# Calculated gap between filled and empty levels and maximum atomic spin moment of point defects in crystals that contain aluminium

The data set covers 10 point defects in crystals that contain aluminium. For each of them the gap between filled and empty levels and maximum atomic spin moment were calculated in VASP with HSE06+D3(BJ), and the results are listed in the table. Structural relaxation was done in a separate, earlier step with PBE, and the values here were computed on the resulting structures.

| crystal | crystal structure | defect | gap between filled and empty levels (eV) | max. spin moment of an atom (μB) |
|---|---|---|---|---|
| AlGa2SbAs2 | Cm | As-on-Al antisite (site 1 of 2), cell of 36 atoms | 0.63 | 0.00 |
| Al5AsP4 | R3m | P vacancy (site 1 of 4), cell of 29 atoms | 0.00 | 0.10 |
| AlGa5As6 | R3 | Al-on-As antisite (site 3 of 4), cell of 48 atoms | 0.22 | 0.10 |
| AlInAsP | P3m1 | In vacancy, cell of 35 atoms | 0.00 | 0.13 |
| AlGaS3 | C2/m | Ga vacancy, cell of 29 atoms | 0.81 | 0.40 |
| Al2AsP | R3m | Al vacancy (next to 1 As and 3 P), cell of 27 atoms | 0.53 | 0.29 |
| InAlN2 | Pmc2_1 | Cd-doped, +0.8% biaxial strain in the (001) plane, cell of 32 atoms | 0.58 | 0.28 |
| AlInS3 | R-3 | 12.5% Cd | 0.29 | 0.09 |
| AlN | – | N vacancy, sheet, cell of 31 atoms | 0.60 | 0.03 |
| AlCl3 | – | 12.5% Ge, sheet | 1.10 | 0.29 |

There is no evident connection between the maximum atomic spin moment and the gap between filled and empty levels of the crystals listed here. The maximum atomic spin moment is largest for the Ga vacancy in AlGaS3, with 0.40 μB, and smallest for the As-on-Al antisite in AlGa2SbAs2, with 0.00 μB.